Crystals of space group R-3m that contain nitrogen and their calculated basal-plane phonon-limited electron mobility at 300 K and effective hole mass

Below are calculated values of the basal-plane phonon-limited electron mobility at 300 K and effective hole mass for 7 crystals of space group R-3m that contain nitrogen, obtained with PBEsol in Quantum ESPRESSO. For the mobility, the bands were fitted to HSE06 in VASP, and the electron–phonon couplings come from a GGA in Quantum ESPRESSO.

```
crystal	basal-plane phonon-limited electron mobility at 300 K (cm²/(V s))	hole mass (mₑ)
CdGeN2	961.34	0.587
NaSbN2	758.13	1.736
ScAlN2	504.29	0.485
YScAl2N4	367.25	0.456
Y2ScGaN4	329.09	0.553
ScAl2InN4	227.59	0.693
ScAl2GaN4	219.11	0.703
```

Across the table, the effective hole mass ranges from 0.456 mₑ for YScAl2N4 to 1.736 mₑ for NaSbN2. The basal-plane phonon-limited electron mobility at 300 K does not follow the effective hole mass in any evident way here. The 4 crystals that contain aluminium have a mean effective hole mass of 0.584 mₑ, compared with 0.959 mₑ for the others.